**Calculated band gap and effective electron mass for crystals that contain aluminium**

Listed below are the band gap and effective electron mass of 16 crystals that contain aluminium, as calculated with LDA in GPAW. For the geometry, we used structures that had already been relaxed with PBEsol. No calculation is involved in the mean atomic mass. It is fixed by the formula.

```
crystal             band gap (eV)  mean atomic mass (u)  electron mass (mₑ)
LiAlO2 (I4_1/amd)             6.0                    16               0.456
MgAl2O4 (spinel)              5.2                    20               0.380
LiAlO2 (P4_12_12)             4.6                    16               0.479
MgZnAl4O8 (F-43m)             4.4                    23               0.366
CaMgAl4O8 (F-43m)             4.4                    21               0.368
Al6TeO12 (R-3)                3.4                    25               0.572
GaAlN2 (Pmc2_1)               3.1                    31               0.256
LuAlGa2O6 (Cm)                2.9                    44               0.334
Ga3AlN4 (Amm2)                2.4                    37               0.207
AlInO3 (Cm)                   2.0                    38               0.262
AlGa2In3P6 (C222)             1.1                    58               0.096
Al2Se3 (R3)                   0.9                    58               0.167
Sc2AlGaSe6 (R3)               0.7                    66               0.530
AlCd2AgTe4 (I-42m)            0.7                   109               0.069
AlGaAg2Se4 (I-4)              0.5                    79               0.073
Al3BAs4 (Amm2)                0.4                    49               0.126
```

The effective electron mass is largest for Al6TeO12 (0.572 mₑ) and smallest for AlCd2AgTe4 (0.069 mₑ). In most cases, the crystal with the larger effective electron mass has the lower mean atomic mass. An exception: Sc2AlGaSe6 has an effective electron mass of 0.530 mₑ and GaAlN2 one of 0.256 mₑ, so the effective electron mass of Sc2AlGaSe6 is larger. Even so, the mean atomic mass of Sc2AlGaSe6 (66 u) is higher than that of GaAlN2 (31 u). The 8 crystals that contain oxygen have a mean effective electron mass of 0.402 mₑ, while the others average 0.191 mₑ.

Keep in mind that LDA usually gives band gaps smaller than the measured values. Not all of these crystals may be possible to make, and calculations of this kind can't tell us which. Some exist only on paper.